## Data set: density, lattice parameter a and density of states near the Fermi level of crystals of space group P4/nmm

Each row of the table corresponds to one of 11 crystals of space group P4/nmm and gives its density, lattice parameter a and density of states near the Fermi level. The values were calculated with optB88-vdW using SIESTA.

```
crystal  density (g/cm³)  a (Å)  DOS within 0.2 eV of the Fermi level (states/eV per atom)
CaSiBN             2.963   3.63                                                       0.18
NaAlGe             3.124   4.21                                                       0.14
LiMgSb             3.832   4.29                                                       0.18
CaGeBN             3.948   3.81                                                       0.14
FeS                4.538   3.60                                                       0.54
LiMgBi             5.585   4.40                                                       0.22
ZrS                5.648   3.62                                                       0.66
ZrAg               8.194   3.49                                                       0.57
CaHgBiF            8.559   4.43                                                       0.11
PtSi              12.165   3.48                                                       0.18
TaAg              13.279   3.42                                                       0.78
```

Of all entries, TaAg has the highest density of states near the Fermi level, at 0.78 states/eV per atom, while CaHgBiF has the lowest density of states near the Fermi level, at 0.11 states/eV per atom. A larger lattice parameter a mostly goes together with a lower density of states near the Fermi level in this set, with some exceptions. Set against CaGeBN, LiMgBi breaks the pattern: with 4.40 Å its lattice parameter a is larger than the 3.81 Å of CaGeBN, but with 0.22 states/eV per atom its density of states near the Fermi level is higher than the 0.14 states/eV per atom of CaGeBN.

Calculations of this kind do not show whether all of these crystals can actually be made, and some of them exist only on paper.